Each of the 11 films with (100) faces in the table was calculated with PBEsol in GPAW, and the columns give the surface energy and ionisation energy that came out.

| crystal | crystal structure | film | surface energy (J/m²) | ionisation energy (eV) |
|---|---|---|---|---|
| Zn3TeSeS(100) | Imm2 | 8.1 Å | 0.370 | 5.3 |
| SrHBr(100) | P4/nmm | 8.4 Å | 0.489 | 5.2 |
| Sr4As2O(100) | I4/mmm | 4.8 Å | 0.605 | 2.7 |
| NaAlSi(100) | P4/nmm | 4.1 Å | 0.701 | 3.2 |
| Al2AsP(100) | Pmn2_1 | 9.9 Å | 0.894 | 5.5 |
| BaSrTiO4(100) | I4mm | 7.9 Å | 0.932 | 3.8 |
| YMnO3(100) | Pnma | 8.4 Å | 1.101 | 4.1 |
| ZrO2(100) | P4_2/nmc | 10.8 Å | 1.177 | 5.8 |
| HfO2(100) | P4_2/nmc | 14.2 Å | 1.294 | 5.7 |
| TaPO5(100) | P4/nmm | 16.2 Å | 1.347 | 7.7 |
| Si2GeN4(100) | P2_1/m | 13.5 Å | 2.172 | 6.9 |

Among these crystals, Sr4As2O(100) has the lowest ionisation energy, 2.7 eV, while TaPO5(100) has the highest ionisation energy, 7.7 eV. If you compare two crystals from the table, the one with the higher surface energy usually also has the higher ionisation energy. The tendency does not hold for NaAlSi(100) and Zn3TeSeS(100). The surface energy of NaAlSi(100) is higher, 0.701 J/m² compared with 0.370 J/m², but its ionisation energy, 3.2 eV, is lower than that of Zn3TeSeS(100), 5.3 eV. Averaged over the 3 crystals that contain strontium, the ionisation energy is 3.9 eV. For the remaining crystals the average is 5.5 eV.